### Computed degree of spin polarisation near the Fermi level and density of states near the Fermi level for a set of crystals that contain oxygen

Listed below are 7 crystals that contain oxygen, each with its degree of spin polarisation near the Fermi level and density of states near the Fermi level as calculated with PBEsol in SIESTA. All structures had first been relaxed with r2SCAN.

| crystal | structure | degree of spin polarisation (%) | DOS within 0.2 eV of the Fermi level (states/eV per atom) |
|---|---|---|---|
| BaY2FeO6 | R-3 | 100 | 0.59 |
| KLaRu2O6 | I-42m | 15 | 0.60 |
| Ca2ZrRuO6 | P4/mmm | 20 | 0.33 |
| Sr2FeO3 | Immm | 70 | 0.52 |
| TiRuPb2O6 | I4/m | 55 | 0.32 |
| SrLuFe2O5 | P4/mmm | 46 | 0.42 |
| Sr3Ni2O5 | Immm | 61 | 0.60 |

Of the crystals listed, BaY2FeO6 has the highest degree of spin polarisation near the Fermi level, 100 %, and KLaRu2O6 the lowest, 15 %. In this table the degree of spin polarisation near the Fermi level and the density of states near the Fermi level show no clear relation. Splitting the table, the 3 crystals that contain ruthenium average 30 % in degree of spin polarisation near the Fermi level, and the rest 69 %.